Calculations with PBE in CP2K give the effective hole mass, minimum direct gap and effective electron mass of the 14 crystals of space group R-3 listed in the table below.

```
crystal,hole mass (mₑ),minimum direct gap (eV),electron mass (mₑ)
SiSn3O8,2.79,0.69,0.122
MgCdC2S6,1.05,1.39,0.494
TaNbAg2O6,1.82,1.60,0.456
Na2TaSbO6,2.71,2.77,0.461
La2SnPbO6,2.10,2.94,1.052
La2GaInO6,1.65,3.01,0.475
SnPbB2O6,1.87,3.51,0.496
CaSnB2O6,2.92,3.90,0.711
SrSnB2O6,3.09,4.03,0.661
ScAlO3,2.12,4.48,2.688
YScB2O6,1.67,4.48,1.798
LaScB2O6,1.78,4.62,1.826
SiPbB2O6,1.53,4.63,1.402
La2YGaO6,1.31,4.65,0.933
```

On the whole, the minimum direct gap is larger where the effective electron mass is larger. This is a tendency, not a strict law. ScAlO3 is an exception: its effective electron mass is larger than that of La2YGaO6 (2.688 mₑ against 0.933 mₑ), yet its minimum direct gap is smaller, 4.48 eV against 4.65 eV.